Calculations with PBE in CP2K 2026.2 supplied the densities of states near the Fermi level shown here for 15 crystals of space group Cm. Geometries come from an earlier relaxation with PBE+D3(BJ). Unlike the other columns, the mean atomic mass comes directly from the formula, not from calculation.

| crystal | mean atomic mass (u) | DOS within 0.2 eV of the Fermi level (states/eV per atom) |
|---|---|---|
| Hf2TaSeS5 | 86.36 | 0.293 |
| NbMoS4 | 52.85 | 0.487 |
| ReMo2S6 | 63.39 | 0.490 |
| NbVSnS6 | 50.55 | 0.389 |
| Pt3TeSe4S | 117.86 | 0.440 |
| NbPtSnS6 | 66.56 | 0.403 |
| NbMoO4 | 42.14 | 0.343 |
| NbMoSe4 | 84.12 | 0.546 |
| NbWSe4 | 98.77 | 0.495 |
| ReMoTe2S2 | 100.25 | 0.434 |
| Re3TeSe4S | 114.91 | 0.408 |
| ReMoTe4 | 132.09 | 0.434 |
| Ta2WS6 | 82.01 | 0.527 |
| V2AsPS6 | 40.01 | 0.512 |
| ReMoP2Cl2 | 69.17 | 0.473 |

In this set, knowing the density of states near the Fermi level of a crystal says little about its mean atomic mass. Along the series NbMoO4 0.343 states/eV per atom, NbMoS4 0.487 states/eV per atom, NbMoSe4 0.546 states/eV per atom, only one element changes, moving down its group, and the density of states near the Fermi level rises at each step. At 0.546 states/eV per atom, the density of states near the Fermi level of NbMoSe4 is the highest listed. Hf2TaSeS5 sits at the other end with 0.293 states/eV per atom. Close in density of states near the Fermi level, at 0.403 states/eV per atom and 0.408 states/eV per atom, the crystals NbPtSnS6 and Re3TeSe4S still differ markedly in mean atomic mass, with 66.56 u and 114.91 u.